Calculated band gap and effective electron mass of crystals that contain gallium

For 16 crystals that contain gallium, we calculated the band gap and effective electron mass with PBE in VASP, and the results are collected in the table below.

```
crystal       structure  band gap (eV)  electron mass (mₑ)
Al2Ga2Sb3As          C2          0.309               0.027
Ga2In3BN6            Cm          0.393               0.089
Al2Ga4As3P2N         C2          0.484               0.072
YGa2InN4             Cm          0.577               0.101
Al2GaSbAs2           Cm          0.659               0.061
Sc2GaIn3N6           Cm          0.671               0.112
AlGa3InN5           R3m          0.792               0.132
Al5GaP5N             Cm          0.839               0.248
Ga3In2P5           Imm2          0.889               0.072
Al2Ga3As3P2         R3m          0.919               0.069
Ga6AsP5            P3m1          0.934               0.179
Al5GaAs3P3         Pmm2          1.262               0.303
ScAl2Ga2N5           P1          1.909               0.409
AlGa4N5              Cm          1.962               0.180
GaHO2            Pmn2_1          2.978               0.276
Y3GaO6               R3          4.066               0.456
```

A larger effective electron mass is, for most entries, accompanied by a larger band gap. Exceptions do occur. YGa2InN4 has a larger effective electron mass than Al2Ga3As3P2 (0.101 mₑ against 0.069 mₑ), yet its band gap is smaller (0.577 eV against 0.919 eV). Y3GaO6 shows the largest effective electron mass in the set, 0.456 mₑ, and Al2Ga2Sb3As the smallest, 0.027 mₑ.

As is usual for PBE, the calculated band gaps tend to be smaller than those measured.